All mean nearest-neighbour distance and degree of spin polarisation near the Fermi level values for the 9 crystals that contain nickel below were calculated in Quantum ESPRESSO 7.5 at the PBE level.

\begin{tabular}{lrr}
\hline
crystal & mean nearest-neighbour distance (Å) & degree of spin polarisation (\%) \\
\hline
MnCoNi3Pt3 (P4mm) & 2.580 & 59.3 \\
FeNiPt (P3m1) & 2.547 & 58.5 \\
Fe2Ni5Ir (I4/mmm) & 2.540 & 38.0 \\
FeNi2Ir (Pmm2) & 2.534 & 1.2 \\
Co2NiIr (P2\_1/m) & 2.495 & 33.2 \\
Co3Ni4Cu (P2/m) & 2.480 & 74.3 \\
Fe3Co2Ni (P4/mmm) & 2.458 & 70.9 \\
Fe2Co2NiPt (P4/mmm) & 2.457 & 66.6 \\
CoNiRu2Si4 (Pm) & 2.358 & 2.0 \\
\hline
\end{tabular}

The values give no clear sign that the mean nearest-neighbour distance depends on the degree of spin polarisation near the Fermi level here. Taken separately, the 3 crystals that contain iridium average 24.1 % in degree of spin polarisation near the Fermi level, and the rest average 55.3 %.